We computed the elastic constant C11 and shear modulus of 18 crystals of four elements at the PET-OMat-S level in UPET, and the table gathers the values.

```json
[
  {"crystal": "VW2CN2 (P3m1)", "C11 (GPa)": 623.58, "shear modulus (GPa)": 201.21},
  {"crystal": "Cr4WMo3N8 (P-3m1)", "C11 (GPa)": 412.34, "shear modulus (GPa)": 185.41},
  {"crystal": "Ti2VCN2 (P-3m1)", "C11 (GPa)": 504.27, "shear modulus (GPa)": 178.87},
  {"crystal": "HfNbAl3C4 (P-6m2)", "C11 (GPa)": 394.05, "shear modulus (GPa)": 140.91},
  {"crystal": "ZrHf2TiN4 (I4/mmm)", "C11 (GPa)": 506.29, "shear modulus (GPa)": 136.40},
  {"crystal": "Al4Co2CuRu (I4/mmm)", "C11 (GPa)": 283.21, "shear modulus (GPa)": 88.26},
  {"crystal": "ZrVRuN3 (P-6)", "C11 (GPa)": 306.27, "shear modulus (GPa)": 73.36},
  {"crystal": "BaCaMn2O6 (P4/mmm)", "C11 (GPa)": 237.69, "shear modulus (GPa)": 67.68},
  {"crystal": "SrCo2SeC (I4mm)", "C11 (GPa)": 192.87, "shear modulus (GPa)": 61.76},
  {"crystal": "CeFeIrP2 (I-4m2)", "C11 (GPa)": 260.84, "shear modulus (GPa)": 57.81},
  {"crystal": "Mn3GaFe3Bi (P-6m2)", "C11 (GPa)": 116.89, "shear modulus (GPa)": 40.99},
  {"crystal": "HfWSiC (R3m)", "C11 (GPa)": 259.72, "shear modulus (GPa)": 36.70},
  {"crystal": "Ga2CdSiAs4 (I-42m)", "C11 (GPa)": 89.88, "shear modulus (GPa)": 32.97},
  {"crystal": "Al2CuAsSe2 (I-4m2)", "C11 (GPa)": 116.58, "shear modulus (GPa)": 31.86},
  {"crystal": "FeAgC2O6 (R-3)", "C11 (GPa)": 169.91, "shear modulus (GPa)": 31.12},
  {"crystal": "LuMnIn2Ni4 (R-3m)", "C11 (GPa)": 192.70, "shear modulus (GPa)": 27.88},
  {"crystal": "Zn2Ge2Te3Se (P4/mmm)", "C11 (GPa)": 75.59, "shear modulus (GPa)": 27.59},
  {"crystal": "Cd5HgSe4S2 (P3m1)", "C11 (GPa)": 67.66, "shear modulus (GPa)": 15.45}
]
```

Of all the entries, VW2CN2 reaches the highest elastic constant C11 (623.58 GPa), while Cd5HgSe4S2 has the lowest elastic constant C11 (67.66 GPa). As a rule, though not a strict one, the shear modulus increases along with the elastic constant C11. One departure concerns LuMnIn2Ni4 and Ga2CdSiAs4. With 192.70 GPa, LuMnIn2Ni4 has a higher elastic constant C11 than Ga2CdSiAs4 with 89.88 GPa, but its shear modulus is lower: 27.88 GPa compared with 32.97 GPa.